### Calculated net spin moment per atom and degree of spin polarisation near the Fermi level for crystals that contain nickel

Below are 8 crystals that contain nickel. Their net spin moment per atom and degree of spin polarisation near the Fermi level come from calculations with LDA, run in CP2K. These results rest on structures relaxed with r2SCAN, which is another method than the one used here. The mean atomic mass follows from the formula alone. No calculation of the crystal is needed for it.

```
crystal    structure  mean atomic mass (u)  net moment per atom (μB)  degree of spin polarisation (%)
Cr3NiAs4       P-3m1                    64                     1.034                            16.69
Cr3NiBi4       P-3m1                   131                     1.321                            62.47
La2NiSnO6     P4/mmm                    55                     0.059                             0.94
NaNiO2          C2/m                    28                     0.250                            86.14
CoNiSn2         Pmma                    89                     0.204                            25.94
CoNi2      CdI2 type                    59                     1.016                            74.21
Cr3NiSb4       P-3m1                    88                     1.232                            14.74
LaNi5         P6/mmm                    72                     0.236                            31.48
```

Knowing the degree of spin polarisation near the Fermi level of a crystal here tells us little about its net spin moment per atom. The two are not clearly related.